## Crystals of two elements: Fermi velocity, volume per atom, formation energy and density of states near the Fermi level

Calculations with RPBE in VASP gave the Fermi velocity, volume per atom, formation energy and density of states near the Fermi level of 17 crystals of two elements, which are listed here.

| crystal | mean Fermi velocity (×10⁵ m/s) | volume per atom (Å³) | formation energy (eV/atom) | DOS within 0.2 eV of the Fermi level (states/eV per atom) |
|---|---|---|---|---|
| CrN (rock salt) | 2.181 | 9.25 | -0.23 | 0.960 |
| GaCo (CsCl type) | 2.453 | 12.30 | -0.23 | 0.644 |
| Al2Mo (I4/mmm) | 3.026 | 15.71 | -0.10 | 0.934 |
| Hf2Cd (I4/mmm) | 3.296 | 22.63 | -0.07 | 0.654 |
| CrN (NiAs type) | 3.414 | 8.26 | -0.34 | 0.775 |
| ZrHf (Cmmm) | 3.416 | 23.20 | 0.11 | 1.681 |
| MgO2 (fluorite) | 3.647 | 10.52 | -0.92 | 1.177 |
| MoGe2 (I4/mmm) | 3.805 | 15.66 | -0.10 | 0.257 |
| AgRe (Cmmm) | 5.657 | 16.55 | 0.71 | 0.787 |
| Al2Ni (P-3m1) | 5.714 | 14.18 | -0.31 | 0.430 |
| GaNi (CsCl type) | 6.613 | 12.81 | -0.34 | 0.467 |
| MoN (NiAs type) | 6.638 | 10.21 | -0.24 | 0.495 |
| CaCd (CsCl type) | 6.804 | 30.18 | -0.35 | 0.711 |
| NbC (rock salt) | 7.929 | 11.40 | -0.62 | 0.377 |
| AlCu (P4/nmm) | 8.736 | 14.17 | -0.14 | 0.261 |
| ZrN (rock salt) | 9.837 | 12.32 | -1.58 | 0.348 |
| Ga2Au (antifluorite) | 11.007 | 20.67 | -0.24 | 0.339 |

The density of states near the Fermi level is mostly lower where the Fermi velocity is higher, though not in every case. The tendency does not hold for MgO2 and GaCo. Although MgO2 has the higher Fermi velocity, 3.647 ×10⁵ m/s compared with 2.453 ×10⁵ m/s, its density of states near the Fermi level of 1.177 states/eV per atom is higher than the 0.644 states/eV per atom of GaCo. Of the crystals listed, ZrHf has the highest density of states near the Fermi level (1.681 states/eV per atom) and MoGe2 the lowest density of states near the Fermi level (0.257 states/eV per atom).

With RPBE, volumes tend to come out slightly too large, and densities correspondingly slightly too small.